**A table of lattice parameter a, bulk modulus, density and formation energy for crystals of space group P-43m**

All values in the table are calculated results: the lattice parameter a, bulk modulus, density and formation energy of 12 crystals of space group P-43m, obtained with AM05 in SIESTA 5.4.2.

| crystal | a (Å) | bulk modulus (GPa) | density (g/cm³) | formation energy (eV/atom) |
|---|---|---|---|---|
| Zn3CdO4 | 4.67 | 159 | 6.1 | −1.400 |
| GaB3P4 | 4.79 | 138 | 3.4 | −0.239 |
| AlB3P4 | 4.81 | 135 | 2.7 | −0.225 |
| InB3P4 | 4.91 | 122 | 3.8 | 0.015 |
| Hg3PbS4 | 6.03 | 61 | 7.1 | −0.392 |
| ZnCd3Se4 | 5.97 | 58 | 5.6 | −0.538 |
| Hg4SeS3 | 6.01 | 55 | 7.5 | −0.249 |
| Mg3ZnSe4 | 5.91 | 51 | 3.7 | −1.050 |
| In4Sb3P | 6.41 | 45 | 5.4 | −0.106 |
| Cu3AgBr4 | 5.80 | 42 | 5.3 | −0.234 |
| CuAg3Br4 | 6.08 | 34 | 5.2 | −0.304 |
| Na2Cd3Te4 | 6.72 | 30 | 4.9 | −0.466 |

In general, the lattice parameter a goes down as the bulk modulus goes up, although not in every case. Hg3PbS4 and Cu3AgBr4 depart from this pattern. The bulk modulus is higher for Hg3PbS4 (61 GPa) than for Cu3AgBr4 (42 GPa), yet the lattice parameter a of Hg3PbS4, at 6.03 Å, is larger than the 5.80 Å found for Cu3AgBr4. For the 3 crystals in the table that contain boron, the mean bulk modulus comes to 132 GPa. For all the others it is 59 GPa. Of all the crystals in the table, Zn3CdO4 has the highest bulk modulus (159 GPa) and Na2Cd3Te4 the lowest (30 GPa).